# Volume per atom and density of crystals of three elements

SevenNet 0.13.0 was used to calculate volume per atom and density at the SevenNet-l3i5+D3(BJ) level for 19 crystals of three elements, and the table reports the values obtained.

| crystal | structure | volume per atom (Å³) | density (g/cm³) |
|---|---|---|---|
| Mg2B2O5 | P-1 | 9.6 | 2.9 |
| HfSiO4 | P-4m2 | 10.1 | 7.4 |
| NaVO2 | R-3m | 10.7 | 4.1 |
| Co4Si3Ge | R3 | 10.9 | 7.5 |
| LuTaO4 | P-4m2 | 10.9 | 10.7 |
| LuNbO4 | P-4m2 | 11.1 | 8.3 |
| ZrHf3O8 | Pmm2 | 11.1 | 9.4 |
| MgZnO2 | P-4m2 | 12.0 | 4.2 |
| MgZn4O5 | R3m | 12.1 | 5.0 |
| ZnSnO2 | I4mm | 16.4 | 5.5 |
| MgZn3S4 | Cm | 20.2 | 3.6 |
| As2Te2O | R3m | 20.6 | 6.8 |
| CuInS2 | I-42d | 20.9 | 4.8 |
| Al4GaAs5 | I-4 | 22.9 | 4.0 |
| HfSiO4 | F-43m | 23.2 | 3.2 |
| MgZnSe2 | P3m1 | 24.4 | 4.2 |
| SiGe5Sn2 | Aem2 | 24.9 | 5.2 |
| LaIO | P4/nmm | 26.1 | 6.0 |
| Zn4CdTe5 | R3m | 29.5 | 5.7 |

From these data, no systematic connection between volume per atom and density can be stated. To obtain the density in g/cm³, the mean atomic mass in u is divided by the volume per atom in Å³, and the result is multiplied by 1.6605. The volume per atom is almost equal for NaVO2 (10.7 Å³) and Co4Si3Ge (10.9 Å³). The density, however, differs clearly: 4.1 g/cm³ against 7.5 g/cm³. Of the crystals in the table, 5 contain magnesium. Their mean density is 4.0 g/cm³, compared with 6.3 g/cm³ for the others. The highest density in the table belongs to LuTaO4 (10.7 g/cm³), the lowest to Mg2B2O5 (2.9 g/cm³).